With Elk 10.4.9, the band gaps were computed at the PBEsol level for 8 crystals of space group Fm-3m that contain niobium, which are collected in the following table. The geometries are those obtained from an earlier relaxation with r2SCAN. No calculation is required for the mean atomic mass, which is fixed by the formula.

```
crystal    mean atomic mass (u)  band gap (eV)
Ta3Nb                     158.9           0.00
TaNbCo6                    78.4           0.00
NbAg3                     104.1           0.00
Nb3Ag                      96.6           0.00
Rb2NbBiO6                  56.9           0.17
Rb2NbVO6                   41.1           0.58
Rb2TaNbO6                  54.1           1.69
Rb2NbSbO6                  48.2           2.01
```

The mean atomic mass and the band gap largely run in opposite directions: the larger the band gap, the lower the mean atomic mass in most cases. Against this tendency, the mean atomic mass of Rb2TaNbO6 (54.1 u) is higher than that of Rb2NbVO6 (41.1 u), even though the band gap of Rb2TaNbO6 (1.69 eV) is larger than that of Rb2NbVO6 (0.58 eV). When the table is divided into the 4 crystals that contain oxygen and the rest, mean values of the band gap of 1.11 eV and 0.00 eV are found.